Lattice parameter a and density of crystals of space group P-43m that contain nitrogen

Calculations with PBEsol in GPAW 26.7.0 give the lattice parameter a and density of the 11 crystals of space group P-43m that contain nitrogen listed here. Unlike the other columns, the mean atomic mass is not calculated but taken from the formula of each crystal.

```
crystal,mean atomic mass (u),a (Å),density (g/cm³)
AlB3N4,14.43,3.8209,3.44
Al4PN3,22.62,4.6643,2.96
Al4AsN3,28.11,4.7137,3.57
Y3AlN4,43.72,5.0110,4.62
Ga4PN3,43.99,4.7949,5.30
Cu4HN,44.87,4.0039,6.96
Ni4N,49.76,3.7225,8.01
AlIn3N4,53.43,4.8244,6.32
In4PN3,66.53,5.2030,6.28
In4AsN3,72.03,5.2523,6.60
In4As3N,87.26,5.7992,5.94
```

On the whole, the lattice parameter a and the mean atomic mass rise together: where the lattice parameter a is larger, the mean atomic mass is mostly higher too. One counterexample is Al4AsN3, whose lattice parameter a of 4.7137 Å is larger than that of Ni4N (3.7225 Å), although its mean atomic mass, 28.11 u, is lower than the 49.76 u of Ni4N.